Results for crystals that contain carbon, density, mean nearest-neighbour distance and minimum direct gap

What follows is a table of density, mean nearest-neighbour distance and minimum direct gap for 13 crystals that contain carbon, computed with r2SCAN+rVV10 in VASP 6.6.1.

```
crystal  structure  density (g/cm³)  mean nearest-neighbour distance (Å)  minimum direct gap (eV)
H4CN2O     P-42_1m              1.5                                 1.08                      5.5
H2C4SN      P2_1/c              1.8                                 1.27                      3.0
CO2           Pbcn              1.8                                 1.17                      7.2
CaC2        I4/mmm              2.2                                 1.69                      2.7
Al4C3         R-3m              3.0                                 1.96                      2.4
Si2CO2       I-4m2              3.2                                 1.71                      3.3
Se2C          Pa-3              3.2                                 1.70                      2.7
Se2C        Pna2_1              3.2                                 1.70                      2.5
Si7GeC8       P3m1              3.6                                 1.89                      3.7
VGaC2       P6_3mc              5.1                                 1.91                      1.1
NbGaC2         R3m              5.8                                 2.02                      1.6
Sn2CO2       I-4m2              6.6                                 2.03                      0.6
TaBiC2      P6_3mc              9.0                                 2.12                      1.6
```

By and large, the mean nearest-neighbour distance is larger for crystals whose density is higher. An exception shows up with Si2CO2, whose density of 3.2 g/cm³ is higher than that of Al4C3 (3.0 g/cm³). Its mean nearest-neighbour distance, 1.71 Å, is nonetheless smaller than the 1.96 Å of Al4C3. Of all entries, TaBiC2 shows the largest mean nearest-neighbour distance, 2.12 Å, and H4CN2O the smallest, 1.08 Å.